For 7 point defects in crystals that contain silicon, the defect formation energy, maximum atomic spin moment and maximum gap near the Fermi level were calculated with PBE. The calculations were done in VASP. The table shows the results.

| crystal | crystal structure | defect | defect formation energy (eV) | max. spin moment of an atom (μB) | max. gap near the Fermi level (eV) |
|---|---|---|---|---|---|
| Hf2SiSnO8 | I-4m2 | Hf vacancy (4-fold site), cell of 47 atoms | 16.562 | 0.329 | 2.771 |
| Y2Si2O7 | C2/m | Si vacancy, cell of 32 atoms | 15.345 | 0.790 | 3.870 |
| Si2GeN4 | Pm | Si vacancy (site 1 of 4), cell of 27 atoms | 11.121 | 0.625 | 2.600 |
| Si4GeSnN8 | Pm | Si vacancy (site 1 of 4), cell of 27 atoms | 10.755 | 0.679 | 1.318 |
| Mg4Si3SnN8 | C2 | Mg-on-Si antisite (site 2 of 2), cell of 32 atoms | 4.916 | 0.245 | 2.507 |
| MgSiO3 | R32 | Mg-on-Si antisite, cell of 40 atoms | 4.098 | 0.265 | 5.051 |
| Si3Ge3N8 | R3 | N vacancy (next to 1 Ge and 2 Si), cell of 27 atoms | 3.861 | 0.192 | 1.022 |

The Si vacancy in Y2Si2O7 has a maximum atomic spin moment of 0.790 μB. This is the largest maximum atomic spin moment in the table. The N vacancy in Si3Ge3N8 has the smallest maximum atomic spin moment, at 0.192 μB. The defect formation energy and the maximum atomic spin moment seem to rise together. There may be exceptions to this. One exception can be seen when the Hf vacancy in Hf2SiSnO8 is compared with the Si vacancy in Si4GeSnN8. The Hf vacancy in Hf2SiSnO8 has the higher defect formation energy, 16.562 eV against 10.755 eV. But its maximum atomic spin moment is smaller, 0.329 μB against 0.679 μB.